**Table of calculated ionisation energy and minimum direct gap for films that contain hafnium**

All values of ionisation energy and minimum direct gap in the table refer to 10 films that contain hafnium and were computed with SIESTA at the LDA level. All calculations were carried out on structures that had been relaxed beforehand using PBE.

| crystal | crystal structure | film | ionisation energy (eV) | minimum direct gap (eV) |
|---|---|---|---|---|
| HfC(110) | zinc blende | 7.1 Å | 3.26 | 0.33 |
| HfWO4(100) | P-1 | 5.0 Å | 3.59 | 0.35 |
| CaHfPN(11-20) | R3m | 7.0 Å | 3.81 | 0.98 |
| HfSiC2(11-20) | P6_3mc | 6.6 Å | 3.76 | 1.12 |
| HfAl2PbO6(11-20) | P-3m1 | 5.2 Å | 5.07 | 2.05 |
| HfCdO3(001) | C2/m | 21.2 Å | 6.51 | 2.39 |
| HfO2(100) | P4_2/nmc | 9.0 Å | 5.32 | 3.29 |
| HfGeO4(001) | I4_1/a | 5.3 Å | 7.58 | 3.42 |
| ZrHfO4(010) | P2_1/m | 7.2 Å | 6.19 | 3.53 |
| HfSiO4(110) | I4_1/amd | 7.0 Å | 8.09 | 3.99 |

In general, a higher ionisation energy goes along with a larger minimum direct gap in this set. For CaHfPN(11-20) and HfSiC2(11-20) the tendency does not hold. With 3.81 eV, the ionisation energy of CaHfPN(11-20) is higher than the 3.76 eV of HfSiC2(11-20), yet its minimum direct gap, 0.98 eV, is smaller than 1.12 eV.